Minimum direct gaps for a set of crystals that contain chlorine

I calculated minimum direct gaps for 9 crystals that contain chlorine with LAK, using VASP 6.6.1. The results are collected in the table below. For the structures, I used those obtained earlier by relaxation with PBE. The column with the mean atomic mass comes from the formulas, not from the calculations.

```
crystal      structure  mean atomic mass (u)  minimum direct gap (eV)
Sc2TiS4Cl2      I4/mmm                 37.44                     1.41
CsPbBr2Cl       P4/mmm                107.07                     2.48
CsBaI2Cl        P4/mmm                111.90                     4.19
TlCl         rock salt                119.91                     2.90
Rb2TiCl6         Fm-3m                 47.94                     2.66
Cd3Br2Cl2F2       Fmmm                 67.33                     3.05
Ba2Hf2N3Cl3      P-4m2                 78.00                     0.67
Na3BrCl2         P-6m2                 36.63                     4.60
NaCuCl2         P4/mmm                 39.36                     1.85
```

The largest value of minimum direct gap in this set, 4.60 eV, is that of Na3BrCl2. The smallest, 0.67 eV, is that of Ba2Hf2N3Cl3. Comparing the minimum direct gap with the mean atomic mass, I find no consistent pattern. I separated the 3 crystals that contain bromine from the rest. Their mean minimum direct gap is 3.38 eV, that of the rest 2.28 eV.

Some of these crystals exist only on paper, and calculations like these do not show whether they can all be made.